Table of surface energy and mean nearest-neighbour distance for films with (11-20) faces

This section reports the surface energy and mean nearest-neighbour distance of 11 films with (11-20) faces. The values were calculated with UPET 0.3.1, using PET-OMAD-S.

| crystal | crystal structure | film | surface energy (J/m²) | mean nearest-neighbour distance (Å) |
|---|---|---|---|---|
| SnPb4Te4Se(11-20) | R3m | 6.9 Å | 0.5 | 2.90 |
| RuRe(11-20) | R-3m | 6.8 Å | 3.3 | 2.57 |
| CdGeN2(11-20) | P3m1 | 4.9 Å | 0.9 | 1.89 |
| Cd2SeS(11-20) | R-3m | 4.0 Å | 0.4 | 2.51 |
| LiHfGa(11-20) | P-6m2 | 4.4 Å | 1.2 | 2.69 |
| Re(11-20) | hcp | 6.9 Å | 3.5 | 2.58 |
| SnPbSe2(11-20) | R-3m | 8.5 Å | 0.3 | 2.79 |
| SrPtAs(11-20) | P6_3/mmc | 8.4 Å | 1.0 | 2.65 |
| HfTaN2(11-20) | P-6m2 | 7.5 Å | 2.5 | 2.11 |
| LiO(11-20) | P6_3/mmc | 6.3 Å | 0.9 | 1.72 |
| AuPd(11-20) | R-3m | 9.8 Å | 1.6 | 2.74 |

No clear relation between mean nearest-neighbour distance and surface energy is apparent in this table. The surface energies range from 0.3 J/m² for SnPbSe2(11-20) to 3.5 J/m² for Re(11-20).